**Calculated maximum shift of a host atom and outward shift of the neighbours for point defects in crystals that contain carbon**

Using UPET with PET-OMAD-S, the maximum shift of a host atom and outward shift of the neighbours of 6 point defects in crystals that contain carbon were calculated, and they are listed in the following table.

| crystal | crystal structure | defect | max. shift of a host atom (Å) | mean outward shift of neighbours (Å) |
|---|---|---|---|---|
| Ti2CN | Pmmn | N-on-C antisite, cell of 32 atoms | 0.021 | 0.012 |
| Zr4C3N | Pm-3m | N-on-C antisite, cell of 32 atoms | 0.011 | 0.008 |
| LuRu3C | Cmmm | Lu-on-Ru antisite (site 1 of 2), +2.4% biaxial strain in the (110) plane, cell of 30 atoms | 0.162 | 0.162 |
| WC | WC type | C vacancy, cell of 35 atoms | 0.027 | 0.008 |
| Zr2Hf2C3N | R-3m | N-on-C antisite (next to 3 Hf and 3 Zr), cell of 32 atoms | 0.027 | 0.010 |
| TiTaNbC3 | Imm2 | Nb-on-Ti antisite, cell of 30 atoms | 0.035 | 0.031 |

Crystals with a larger outward shift of the neighbours mostly have a larger maximum shift of a host atom as well. The N-on-C antisite in Ti2CN and the C vacancy in WC break the pattern. The outward shift of the neighbours is 0.012 Å for the N-on-C antisite in Ti2CN and 0.008 Å for the C vacancy in WC, yet the maximum shift of a host atom of the N-on-C antisite in Ti2CN, 0.021 Å, is smaller than the 0.027 Å of the C vacancy in WC. The largest maximum shift of a host atom belongs to the Lu-on-Ru antisite in LuRu3C, at 0.162 Å, while the N-on-C antisite in Zr4C3N has the smallest, at 0.011 Å. Taking the 3 crystals that contain nitrogen separately, their mean maximum shift of a host atom is 0.020 Å, compared with 0.075 Å for the remaining crystals.